The table lists the ionisation energy, minimum direct gap, surface energy and electron affinity of 9 films with (010) faces, calculated with PBEsol in GPAW.

| crystal | crystal structure | film | ionisation energy (eV) | minimum direct gap (eV) | surface energy (J/m²) | electron affinity (eV) |
|---|---|---|---|---|---|---|
| BaSbBr(010) | Fdd2 | 10.2 Å | 3.6 | 0.45 | 0.3 | 3.2 |
| Na2CdSnSe4(010) | C2/m | 9.9 Å | 4.9 | 0.50 | 0.4 | 4.4 |
| InCdAgSe3(010) | Cm | 8.5 Å | 5.5 | 1.08 | 0.3 | 4.4 |
| Ag2SO4(010) | Fddd | 14.2 Å | 6.1 | 1.41 | 0.2 | 4.9 |
| RbTlTe(010) | Pnma | 5.1 Å | 2.9 | 1.50 | 0.2 | 1.4 |
| ZnGeN2(010) | Pna2_1 | 16.0 Å | 6.1 | 1.62 | 1.8 | 4.5 |
| Mg2CdO3(010) | Immm | 6.7 Å | 5.1 | 1.86 | 0.8 | 3.2 |
| ZnBeTeS(010) | Cm | 9.7 Å | 5.7 | 2.05 | 0.3 | 3.7 |
| ZrHfO4(010) | Pmmn | 8.9 Å | 5.1 | 3.11 | 1.6 | 2.1 |

Crystals with a larger electron affinity mostly have a higher ionisation energy. One exception: BaSbBr(010) has a larger electron affinity than ZrHfO4(010) (3.2 eV against 2.1 eV), while its ionisation energy is lower (3.6 eV against 5.1 eV).